Calculated basal-plane thermal expansion coefficient at 300 K and bulk modulus of crystals that contain yttrium

Calculated with PBEsol in VASP, the basal-plane thermal expansion coefficient at 300 K and bulk modulus of 7 crystals that contain yttrium are summarized in the following table.

```
crystal	structure	basal-plane thermal expansion coefficient at 300 K (×10⁻⁶/K)	bulk modulus (GPa)
RbYTe2	R-3m	14.32	29.90
KYSe2	R-3m	13.15	39.44
YGa2	P6/mmm	11.62	81.20
YAu2	I4/mmm	14.88	115.38
YAlN2	P3m1	7.67	139.94
YScP2O8	I-4m2	4.96	153.15
YScIn2N4	R-3m	9.25	183.51
```

At 183.51 GPa, the bulk modulus of YScIn2N4 is the highest in the table. That of RbYTe2, 29.90 GPa, is the lowest. A higher bulk modulus mostly goes together with a smaller basal-plane thermal expansion coefficient at 300 K. Exceptions do occur. YAu2 has a higher bulk modulus than KYSe2 (115.38 GPa against 39.44 GPa), yet its basal-plane thermal expansion coefficient at 300 K is larger (14.88 ×10⁻⁶/K against 13.15 ×10⁻⁶/K).